For 13 crystals of space group Fm-3m, the table gives the formation energy, band gap and volume per atom. These values come from calculations with TPSS, carried out in VASP 6.6.1. The mean atomic mass comes straight from the formula and is not an outcome of the calculations.

```
crystal	mean atomic mass (u)	formation energy (eV/atom)	band gap (eV)	volume per atom (Å³)
AuW3	187	0.5636	0.0	16.38
CdAu3	176	-0.1021	0.0	18.11
Au3Pb	200	0.0356	0.0	20.10
Au3Sn	177	-0.0623	0.0	19.14
Ba2AlOsSe6	97	-0.8522	0.0	25.32
InAu3	176	-0.0963	0.0	18.44
ScTaGe2O6	47	-2.0338	1.6	12.95
Ba2TaSbO6	67	-2.5750	1.8	15.53
ScTaSn2O6	56	-2.3073	1.9	13.43
Ba2HfTiO6	60	-3.2959	2.4	13.76
Sr2ZrTiO6	41	-3.2793	2.5	13.22
Ca2ScTaO6	40	-3.1347	3.3	13.08
Sr2HfGeO6	52	-2.9070	4.4	12.56
```

The volume per atom spans from 12.56 Å³ for Sr2HfGeO6 up to 25.32 Å³ for Ba2AlOsSe6. If we compare the band gap with the volume per atom, the one generally rises as the other falls, though not in every case. One exception is Ba2HfTiO6 compared with ScTaGe2O6. Although the band gap of Ba2HfTiO6 is larger, at 2.4 eV against 1.6 eV, its volume per atom of 13.76 Å³ is larger than the 12.95 Å³ of ScTaGe2O6.